Minimum direct gap and elastic constant C44 for a set of crystals of space group R3

Given below are minimum direct gap and elastic constant C44 of 11 crystals of space group R3, as calculated with PBEsol using the unnamed plane-wave code. The mean atomic mass is not a calculated result. It follows from the formula.

\begin{tabular}{lrrr}
\hline
crystal & minimum direct gap (eV) & C44 (GPa) & mean atomic mass (u) \\
\hline
Cd6Se5S & 0.6 & 13.20 & 91.8 \\
Sr2CaGa3Sn3H3 & 0.6 & 31.56 & 65.3 \\
ZnIn2SnO6 & 1.3 & 49.31 & 51.0 \\
SrZnSn2O6 & 1.9 & 29.08 & 48.6 \\
SnSb2O6 & 2.0 & 27.39 & 50.9 \\
ScAlIn2O6 & 3.0 & 75.08 & 39.8 \\
NaZr2BiO6 & 3.3 & 60.99 & 51.0 \\
Mg2SiSnO6 & 3.6 & 80.10 & 29.1 \\
Lu4ScAl2GaO12 & 3.7 & 79.39 & 53.0 \\
La2GaInO6 & 3.7 & 37.60 & 55.8 \\
LuAl2GaO6 & 4.3 & 90.63 & 39.5 \\
\hline
\end{tabular}

At 90.63 GPa, the elastic constant C44 of LuAl2GaO6 is the highest in the table. The lowest is that of Cd6Se5S, at 13.20 GPa. Where the elastic constant C44 is higher, the minimum direct gap is usually larger as well. Compare ScAlIn2O6 (elastic constant C44 75.08 GPa, minimum direct gap 3.0 eV) with La2GaInO6 (elastic constant C44 37.60 GPa, minimum direct gap 3.7 eV). ScAlIn2O6 has the higher elastic constant C44, yet the smaller minimum direct gap.